Listed in the table are the densities of states near the Fermi level of 8 crystals that contain nitrogen, computed with optB88-vdW using the SIESTA code. Keep in mind that a different method, PBEsol, was used to relax the crystal structures before these calculations were done. Do not mistake the mean atomic mass for a computed property, because it comes straight from the formula of each crystal.

| crystal | mean atomic mass (u) | DOS within 0.2 eV of the Fermi level (states/eV per atom) |
|---|---|---|
| Mg4VN4 (P-43m) | 22.69 | 0.32 |
| VMo2N3 (P-6) | 47.48 | 0.83 |
| TiMoN (I4_1md) | 52.61 | 0.85 |
| HfTi2N3 (P-3m1) | 52.71 | 0.36 |
| TaNb4N5 (P-6m2) | 62.26 | 0.10 |
| Zr2HfN3 (P-3m1) | 67.16 | 0.30 |
| Ta2NbN3 (P-62m) | 82.80 | 0.13 |
| TaN (P-62m) | 97.48 | 0.10 |

The density of states near the Fermi level runs against the mean atomic mass here. In most pairs of crystals, the one with the higher mean atomic mass has the lower density of states near the Fermi level. One exception is worth pointing out: TiMoN has a higher mean atomic mass than Mg4VN4 (52.61 u against 22.69 u), but its density of states near the Fermi level is higher, 0.85 states/eV per atom compared with 0.32 states/eV per atom. The mean atomic mass of TiMoN, 52.61 u, is close to the 52.71 u of HfTi2N3, but the two crystals are clearly apart in density of states near the Fermi level, with 0.85 states/eV per atom and 0.36 states/eV per atom.